Calculated density, electronic permittivity, volume per atom and band gap are tabulated for 13 crystals that contain sodium. Calculations were done with PBEsol in VASP 6.6.1.

\begin{tabular}{lrrrrr}
\hline
crystal & structure & density (g/cm³) & electronic relative permittivity & volume per atom (Å³) & band gap (eV) \\
\hline
RbNaF2 & P4/mmm & 3.300 & 2.0 & 18.42 & 4.75 \\
Na8Se3O & Pm-3m & 2.655 & 4.0 & 22.76 & 1.59 \\
Na2LiAlH6 & Fm-3m & 1.479 & 3.8 & 9.65 & 2.49 \\
NaCl & rock salt & 2.218 & 2.6 & 21.88 & 5.02 \\
Na2Li2SeO & R3m & 2.592 & 4.0 & 16.53 & 1.62 \\
NaInF4 & R-3m & 4.621 & 2.4 & 12.80 & 4.11 \\
NaNbO3 & Pnma & 4.645 & 6.3 & 11.72 & 2.02 \\
NaBiS2 & R-3m & 5.245 & 8.6 & 23.44 & 1.39 \\
Na4WMoO8 & F-43m & 4.396 & 2.9 & 13.48 & 4.55 \\
NaLiCl2 & P4/mmm & 2.158 & 2.8 & 19.40 & 5.45 \\
Na3SbO4 & I-43m & 3.909 & 3.3 & 13.53 & 2.10 \\
Rb3KNa4Te4 & P-43m & 3.043 & 4.0 & 40.82 & 1.93 \\
NaAgRe2O8 & I-4 & 6.404 & 4.2 & 13.64 & 2.21 \\
\hline
\end{tabular}

Where the electronic permittivity is higher, the band gap is usually smaller. Compare NaNbO3 (electronic permittivity 6.3, band gap 2.02 eV) with Na8Se3O (electronic permittivity 4.0, band gap 1.59 eV). NaNbO3 has the higher electronic permittivity, yet the larger band gap. NaBiS2 has the highest electronic permittivity in the table, at 8.6. RbNaF2 has the lowest, at 2.0.